Scope: 13 crystals that contain oxygen. Quantities: Poisson's ratio, shear modulus and transverse speed of sound. All were calculated with rigid-ion Morse in LAMMPS.

\begin{tabular}{lrrrr}
\hline
crystal & structure & Poisson's ratio & shear modulus (GPa) & transverse speed of sound (km/s) \\
\hline
SiO2 & P6\_222 & 0.43 & 20 & 2.91 \\
Ca2SiO4 & P2\_1/c & 0.35 & 26 & 2.95 \\
Ti2GeO6 & C2 & 0.35 & 19 & 2.66 \\
CaZrO3 & R-3 & 0.31 & 61 & 3.77 \\
Zr2TiSiO8 & C2/m & 0.30 & 121 & 5.00 \\
Ca2TiSnO6 & R3 & 0.29 & 68 & 3.93 \\
CaZrO3 & Imma & 0.28 & 95 & 4.58 \\
SiGeSn2O8 & P2\_1 & 0.27 & 133 & 4.62 \\
MgZnGe2O6 & Pmc2\_1 & 0.26 & 123 & 4.58 \\
MgZnO2 & R-3m & 0.25 & 107 & 4.43 \\
Mg4ZnO5 & R-3m & 0.25 & 103 & 4.91 \\
ZnNi3O4 & R-3m & 0.25 & 115 & 4.08 \\
ZrO2 & P2\_1/c & 0.24 & 121 & 4.58 \\
\hline
\end{tabular}

SiGeSn2O8 has the highest shear modulus in the table, at 133 GPa. Ti2GeO6 has the lowest, at 19 GPa. In most cases, a higher transverse speed of sound goes with a higher shear modulus. CaZrO3 (Imma) and ZnNi3O4 go against this. CaZrO3 (Imma) has the higher transverse speed of sound (4.58 km/s against 4.08 km/s), yet its shear modulus is lower: 95 GPa against 115 GPa. Mean shear modulus: 112 GPa for the 4 crystals that contain zinc, 74 GPa for the rest.